**Films that contain lithium: ionisation energy and electron affinity**

This brief covers 6 films that contain lithium. For each, it gives ionisation energy and electron affinity. The values come from LDA calculations run in GPAW 26.7.0. These calculations start from structures relaxed with r2SCAN.

```
crystal             crystal structure    film  ionisation energy (eV)  electron affinity (eV)
Li2InSbSe4(100)                 I-4m2  11.1 Å                     4.9                    4.86
Li3AlGa2Se3S3(010)                 Cm  16.5 Å                     5.6                    4.58
LiGaO2(010)                    Pna2_1   9.6 Å                     6.8                    3.98
LiC(100)                         Immm  10.9 Å                     6.2                    3.10
Li2SO4(001)                    P2_1/c   7.9 Å                     7.2                    1.43
LiBO2(010)                     P2_1/c  10.9 Å                     6.7                    1.42
```

At the top of the electron affinity range is Li2InSbSe4(100), with 4.86 eV. At the bottom is LiBO2(010), with 1.42 eV. Sorting by electron affinity roughly reverses the order by ionisation energy. The crystals with a larger electron affinity mostly show a lower ionisation energy. LiGaO2(010) goes against this trend. Its electron affinity is larger than that of LiC(100), 3.98 eV against 3.10 eV. Yet its ionisation energy is higher, 6.8 eV against 6.2 eV. Mean electron affinity: 2.28 eV for the 3 crystals that contain oxygen, 4.18 eV for all others.